Effective electron mass, elastic constant C33, bulk modulus and elastic constant C11 across crystals that contain germanium

The table lists effective electron mass, elastic constant C33, bulk modulus and elastic constant C11 for 14 crystals that contain germanium. All values were calculated with PBEsol in VASP 6.6.1.

| crystal | structure | electron mass (mₑ) | C33 (GPa) | bulk modulus (GPa) | C11 (GPa) |
|---|---|---|---|---|---|
| Ti2SiGeO8 | I-4m2 | 3.83 | 407.7 | 227.3 | 365 |
| GeO2 | P4_12_12 | 0.45 | 39.9 | 19.9 | 46 |
| GeO2 | P3_221 | 0.40 | 103.2 | 37.6 | 57 |
| Mg2GeO4 | P-3m1 | 0.37 | 325.9 | 115.1 | 174 |
| MgAl2GeN4 | I-4 | 0.27 | 260.4 | 182.7 | 255 |
| Si5Ge | P3m1 | 0.26 | 186.7 | 89.7 | 178 |
| Si2GeC | I-42d | 0.23 | 211.9 | 133.2 | 232 |
| SrAlGeH | P3m1 | 0.22 | 60.9 | 52.5 | 145 |
| GeSnO4 | P-42_1m | 0.19 | 465.5 | 205.5 | 254 |
| ZnGeN2 | I-42d | 0.17 | 256.8 | 181.8 | 260 |
| Cd2GeSnO6 | R3 | 0.16 | 195.1 | 168.7 | 330 |
| Ge3Sn3N8 | R-3m | 0.13 | 428.6 | 197.7 | 385 |
| CsGeBrCl2 | P4/mmm | 0.07 | 62.5 | 29.3 | 64 |
| MgGeAs2 | I-42d | 0.07 | 67.5 | 57.2 | 86 |

Sorting by bulk modulus roughly sorts by elastic constant C11 too. The crystals with a higher bulk modulus mostly show a higher elastic constant C11. The trend fails for GeSnO4 and Cd2GeSnO6. By bulk modulus, GeSnO4 is ahead: 205.5 GPa against 168.7 GPa. By elastic constant C11, the result is lower for GeSnO4: 254 GPa against 330 GPa. Ti2SiGeO8 has the highest bulk modulus in the table: 227.3 GPa. GeO2 (P4_12_12) has the lowest: 19.9 GPa. A mean bulk modulus of 190.6 GPa holds for the 3 crystals that contain tin. The remaining ones average 102.4 GPa.